The following table collects calculated values of the volume per atom, shear modulus and longitudinal speed of sound for 13 crystals of space group Pmm2. Each value was obtained with PET-MAD-S 1.6, as implemented in UPET.

| crystal | volume per atom (Å³) | shear modulus (GPa) | longitudinal speed of sound (km/s) |
|---|---|---|---|
| GeSn2Pb | 33.88 | 18 | 3.221 |
| Al2Ga2BiSb3 | 29.95 | 27 | 3.963 |
| SiGeSn2 | 27.99 | 29 | 4.272 |
| Al3InSb2AsP | 26.66 | 30 | 4.810 |
| Si5Ge2Sn5 | 26.41 | 32 | 4.720 |
| InSbAsP | 24.13 | 22 | 3.283 |
| Si5Ge8Sn3 | 23.98 | 38 | 5.007 |
| GaIn2AuP4 | 23.09 | 22 | 4.330 |
| AlGaBiN | 19.38 | 28 | 4.016 |
| ZrHfTi2N4 | 10.67 | 181 | 7.650 |
| HfTiTa2N4 | 10.53 | 194 | 6.369 |
| TiWN2 | 9.86 | 219 | 7.261 |
| TiMoN2 | 9.82 | 191 | 8.344 |

Crystals with a higher longitudinal speed of sound tend to have a higher shear modulus as well. The tendency does not hold for GaIn2AuP4 and AlGaBiN: GaIn2AuP4 has the higher longitudinal speed of sound, 4.330 km/s against 4.016 km/s, but a lower shear modulus, 22 GPa against 28 GPa. A mean longitudinal speed of sound of 7.406 km/s is found for the 4 crystals that contain titanium. The rest of the table gives a mean of 4.180 km/s.